# Crystals that contain tantalum: density of states near the Fermi level and Fermi velocity

The table lists the density of states near the Fermi level and Fermi velocity of 9 crystals that contain tantalum, calculated with LDA in FLEUR. The crystal structures had been relaxed beforehand with PBE. The mean atomic mass column follows from the formulas and is not an outcome of the calculations.

| crystal | structure | DOS within 0.2 eV of the Fermi level (states/eV per atom) | mean Fermi velocity (×10⁵ m/s) | mean atomic mass (u) |
|---|---|---|---|---|
| TaN | rock salt | 0.4 | 9.8 | 97.48 |
| TaSi | Cmmm | 0.4 | 8.1 | 104.52 |
| TaPd | P4/nmm | 0.6 | 4.5 | 143.69 |
| TaMnP2 | P-3m1 | 0.6 | 3.1 | 74.46 |
| TaMo | P4/nmm | 0.6 | 7.2 | 138.45 |
| HfTaSiC | R3m | 0.6 | 4.2 | 99.88 |
| ZrTaSiC | R3m | 0.6 | 4.0 | 78.07 |
| TaRe | P4/nmm | 0.7 | 3.7 | 183.58 |
| TaNiWMo | F-43m | 1.1 | 2.8 | 129.86 |

The Fermi velocity ranges from 2.8 ×10⁵ m/s for TaNiWMo to 9.8 ×10⁵ m/s for TaN. A higher density of states near the Fermi level is, for the most part, accompanied by a lower Fermi velocity. TaRe and TaMnP2 run against this tendency. The density of states near the Fermi level of TaRe is higher (0.7 states/eV per atom against 0.6 states/eV per atom), yet its Fermi velocity is higher (3.7 ×10⁵ m/s against 3.1 ×10⁵ m/s).